**Calculated density of states near the Fermi level and maximum atomic spin moment of films with (001) faces**

Listed below are 9 films with (001) faces with their density of states near the Fermi level and maximum atomic spin moment, as computed with LDA (VWN) in FLEUR. The structures used here had been relaxed previously with a separate method, PBE.

| crystal | crystal structure | film | DOS within 0.2 eV of the Fermi level (states/eV per atom) | max. spin moment of an atom (μB) |
|---|---|---|---|---|
| Fe3Co2(001) | – | 9 Å, Co at the surface | 1.54 | 2.4 |
| Fe3Cu2(001) | – | 9 Å, Cu at the surface | 0.96 | 2.4 |
| Fe(001) | bcc | 18.4 Å | 1.17 | 2.9 |
| MnFe2CoNi2(001) | P2/m | 6.1 Å | 0.90 | 3.0 |
| Fe4Co(001) | I4/mmm | 21.4 Å | 0.95 | 2.9 |
| Fe2CoRh(001) | Cmcm | 8.3 Å | 0.84 | 3.0 |
| MnCu5(001) | P2/m | 6.3 Å | 0.50 | 3.3 |
| GdScSb2(001) | – | 12 Å, Gd at the surface | 0.21 | 6.9 |
| MnFeO2(001) | I4_1/amd | 8.9 Å | 0.68 | 4.1 |

In general, the maximum atomic spin moment is smaller where the density of states near the Fermi level is higher. Fe(001) departs from this tendency: its density of states near the Fermi level is higher than that of Fe3Cu2(001) (1.17 states/eV per atom against 0.96 states/eV per atom), yet its maximum atomic spin moment is larger (2.9 μB against 2.4 μB).